Calculated mean nearest-neighbour distance and surface energy for films with (110) faces

MACE-MPA-0 calculations in MACE supply the mean nearest-neighbour distance and surface energy for the 12 films with (110) faces of this table.

| crystal | crystal structure | film | mean nearest-neighbour distance (Å) | surface energy (J/m²) |
|---|---|---|---|---|
| In4Au(110) | Ccce | 8.6 Å | 2.817 | 0.472 |
| SiO2(110) | C222_1 | 4.3 Å | 1.642 | 0.572 |
| ZnO(110) | P4_2/mnm | 17.6 Å | 1.954 | 0.875 |
| GaPt(110) | P2_13 | 10.4 Å | 2.546 | 1.003 |
| AuPd(110) | CsCl type | 6.8 Å | 2.785 | 1.100 |
| ThSiO4(110) | I4_1/amd | 7.6 Å | 1.773 | 1.113 |
| AlRh(110) | CsCl type | 12.7 Å | 2.556 | 1.846 |
| TiAl2Co2(110) | I4mm | 4.0 Å | 2.396 | 1.868 |
| CuIr(110) | P4/mmm | 15.0 Å | 2.612 | 1.905 |
| Cr2AlCo(110) | F-43m | 8.1 Å | 2.399 | 2.095 |
| PtRh(110) | P4/mmm | 9.6 Å | 2.724 | 2.115 |
| AlRu(110) | CsCl type | 10.6 Å | 2.587 | 2.298 |

In this table, the mean nearest-neighbour distance and the surface energy show no clear relation. A near match in mean nearest-neighbour distance (2.546 Å for GaPt(110), 2.556 Å for AlRh(110)) comes with a clear gap in surface energy (1.003 J/m² against 1.846 J/m²).